Electron affinity, ionisation energy and minimum direct gap of films that contain cadmium

The electron affinity, ionisation energy and minimum direct gap of 8 films that contain cadmium were calculated with r2SCAN+rVV10, using VASP, and are collected in the table. The crystal structures had been relaxed beforehand with r2SCAN.

```
crystal          crystal structure    film  electron affinity (eV)  ionisation energy (eV)  minimum direct gap (eV)
MgCdSe2(11-20)                 R3m  10.8 Å                    3.90                     6.2                     2.31
Cd2TeSe(100)                Pmn2_1   6.7 Å                    3.86                     5.7                     1.84
CdSe(110)              zinc blende   8.6 Å                    4.27                     6.0                     1.74
CdPbSeS(11-20)                P3m1   8.1 Å                    3.88                     5.6                     1.78
Cd2HgTe2S(010)                Imm2   8.9 Å                    4.52                     5.5                     1.01
MgCd2C3N6(010)                C2/m  15.5 Å                    2.51                     5.1                     2.68
Cd5TeSe2S2(100)              I-4m2   8.6 Å                    4.17                     5.7                     1.50
CdTe(10-10)               wurtzite   4.0 Å                    3.44                     5.6                     2.12
```

MgCd2C3N6(010) has the largest minimum direct gap in the table (2.68 eV), and Cd2HgTe2S(010) the smallest minimum direct gap (1.01 eV). Crystals with a larger electron affinity tend to have a smaller minimum direct gap.

MgCdSe2(11-20) and Cd2TeSe(100) depart from this tendency. MgCdSe2(11-20) has the larger electron affinity (3.90 eV against 3.86 eV), yet its minimum direct gap (2.31 eV) is larger than that of Cd2TeSe(100) (1.84 eV). A mean minimum direct gap of 1.43 eV is found for the 3 crystals that contain sulfur, against 2.14 eV for the rest.